Table of maximum shift of a host atom, outward shift of the neighbours and defect formation energy for titanium vacancies in crystals that contain silicon

Below are 7 titanium vacancies in crystals that contain silicon. For each, the table gives maximum shift of a host atom, outward shift of the neighbours and defect formation energy as calculated with PBEsol in VASP.

| crystal | crystal structure | defect | max. shift of a host atom (Å) | mean outward shift of neighbours (Å) | defect formation energy (eV) |
|---|---|---|---|---|---|
| TiNiSi4 | R-3m | Ti vacancy, cell of 23 atoms | 0.091 | -0.08 | 2.702 |
| Ti3IrSi4 | Pm | Ti vacancy (site 2 of 3), cell of 31 atoms | 0.186 | -0.12 | 1.638 |
| TiPtSi | Pnma | Ti vacancy, cell of 23 atoms | 0.117 | -0.02 | 3.258 |
| TiNbSi4 | Amm2 | Ti vacancy, cell of 29 atoms | 0.178 | -0.10 | 2.144 |
| TiTaSi4 | F222 | Ti vacancy, cell of 35 atoms | 0.137 | -0.03 | 4.024 |
| TiPdSi2 | Pmn2_1 | Ti vacancy, cell of 31 atoms | 0.370 | -0.07 | 1.890 |
| TiSiC2 | P3m1 | Ti vacancy (site 3 of 3), cell of 35 atoms | 0.226 | 0.06 | 7.572 |

The outward shift of the neighbours follows the defect formation energy in most cases. A higher defect formation energy tends to mean a larger outward shift of the neighbours. Compare the Ti vacancy in TiNiSi4 with the Ti vacancy in TiPdSi2. The Ti vacancy in TiNiSi4 has the higher defect formation energy (2.702 eV against 1.890 eV), but its outward shift of the neighbours is smaller (-0.08 Å against -0.07 Å). Outward shift of the neighbours ranges from -0.12 Å for the Ti vacancy in Ti3IrSi4 to 0.06 Å for the Ti vacancy in TiSiC2.